Crystals that contain aluminium, calculated mean nearest-neighbour distance and formation energy

Listed: mean nearest-neighbour distance and formation energy of 10 crystals that contain aluminium. All values were calculated with r2SCAN in VASP.

```
crystal,structure,mean nearest-neighbour distance (Å),formation energy (eV/atom)
CaTiAl2O6,P4/mmm,1.9463,-2.9368
AlSbO4,P3_121,1.7715,-2.1085
Al3GaB2N6,P31m,1.7068,-1.1951
AlAg3O3,R32,1.9085,-0.9006
Al2Ru,Fddd,2.5694,-0.7805
Al4AsP3,Amm2,2.3793,-0.7132
Al4In2As5P,Pm,2.4602,-0.5462
AlGaIn2Sb4,Cm,2.7079,-0.2353
AlGaIn2Sb4,R3m,2.7105,-0.2232
AlIn5Sb4AsN,Pm,2.5147,-0.1244
```

- Of all entries, the formation energy is highest for AlIn5Sb4AsN, at -0.1244 eV/atom, and lowest for CaTiAl2O6, at -2.9368 eV/atom.
- As a rule, the formation energy rises with the mean nearest-neighbour distance in this table.
- Against the tendency, the formation energy of CaTiAl2O6 is lower than that of Al3GaB2N6 (-2.9368 eV/atom against -1.1951 eV/atom), although CaTiAl2O6 has the larger mean nearest-neighbour distance (1.9463 Å against 1.7068 Å).
- Split by whether they contain oxygen, the crystals give mean formation energies of -1.9820 eV/atom (3 crystals) and -0.5454 eV/atom (the rest).

Whether each of these crystals can actually be made is not established by such calculations, and some are known only on paper.